### The densities of crystals of space group C2/m, calculated

For 15 crystals of space group C2/m, the table shows densities. These are results of PBE calculations run in VASP. Mean atomic mass is taken from the formula rather than calculated.

\begin{tabular}{lrr}
\hline
crystal & density (g/cm³) & mean atomic mass (u) \\
\hline
NaH & 1.4 & 12.0 \\
Al3B2P & 2.7 & 22.3 \\
Be2CdO3 & 5.4 & 29.7 \\
NiO2 & 4.5 & 30.2 \\
TiO & 4.9 & 31.9 \\
B2As & 4.4 & 32.2 \\
MnCuO2 & 5.3 & 37.6 \\
Zr2B3 & 5.5 & 43.0 \\
Y2Si3O & 3.9 & 46.3 \\
MgReP3 & 6.3 & 60.7 \\
Sc2InSb3 & 5.6 & 95.0 \\
CaSb4 & 5.4 & 105.4 \\
La4H & 6.0 & 111.3 \\
MoTe2 & 7.0 & 117.0 \\
Os & 22.0 & 190.2 \\
\hline
\end{tabular}

At the top of the range in density stands Os, with 22.0 g/cm³. At the bottom stands NaH, with 1.4 g/cm³. A higher mean atomic mass tends to go with a higher density, though not in every case.

Not every pair follows the tendency. Y2Si3O has a higher mean atomic mass than Be2CdO3 (46.3 u and 29.7 u), but its density is lower (3.9 g/cm³ and 5.4 g/cm³). More room per atom makes Y2Si3O less dense than Be2CdO3: 19.64 Å³, compared with 9.15 Å³. That outweighs the greater mean atomic mass of Y2Si3O, since density is mean atomic mass divided by volume per atom.